Here we compare 8 crystals that contain selenium by their elastic constant C44 and Poisson's ratio. The values are not measured but calculated, with PET-OMat-S in UPET.

```
crystal     structure  C44 (GPa)  Poisson's ratio
Hg3SeS2          P3m1      13.90           0.3389
ScSe        rock salt      14.46           0.3366
CdPbSeS        P4/mmm      18.55           0.2834
ZnSe         P4_2/mnm      20.52           0.3328
In2AgAsSe2      I-4m2      23.13           0.3289
MgZn2Se2S       I-4m2      29.86           0.3139
Zn2CdSe2S       I-4m2      31.56           0.3095
Hf5Se4           I4/m      54.71           0.2752
```

The Poisson's ratio ranges from 0.2752 for Hf5Se4 to 0.3389 for Hg3SeS2. Crystals with a higher elastic constant C44 mostly have a lower Poisson's ratio. Not every pair fits, however. For In2AgAsSe2 and CdPbSeS the elastic constant C44 is 23.13 GPa and 18.55 GPa, and the Poisson's ratio is 0.3289 and 0.2834, so the higher elastic constant C44 here goes with the higher Poisson's ratio.